Tabulated maximum atomic spin moment and maximum gap near the Fermi level of point defects in crystals that contain selenium

The following table contains calculated values of the maximum atomic spin moment and maximum gap near the Fermi level for 8 point defects in crystals that contain selenium. The calculations were performed in the unnamed plane-wave code with PBEsol.

| crystal | crystal structure | defect | max. spin moment of an atom (μB) | max. gap near the Fermi level (eV) |
|---|---|---|---|---|
| GaAgSe2 | I-42d | P-doped, cell of 32 atoms | 0.2 | 0.215 |
| ZnSe | zinc blende | Fe-doped, cell of 54 atoms | 3.2 | 0.645 |
| Ga2Se2S | Imm2 | Ga vacancy, cell of 44 atoms | 0.3 | 0.914 |
| Al2SeS | – | Bi-doped, sheet, cell of 32 atoms | 0.2 | 1.126 |
| Mg2CdSe3 | Cc | 5.56% As | 0.3 | 1.263 |
| WSeS | – | N-doped, sheet, cell of 36 atoms | 0.2 | 1.343 |
| GeAsSe | – | In-doped, sheet, cell of 24 atoms | 0.1 | 1.692 |
| MgSe | R3m | far pair of P dopants, cell of 24 atoms | 0.4 | 2.064 |

From these data, no systematic connection between maximum atomic spin moment and maximum gap near the Fermi level can be identified.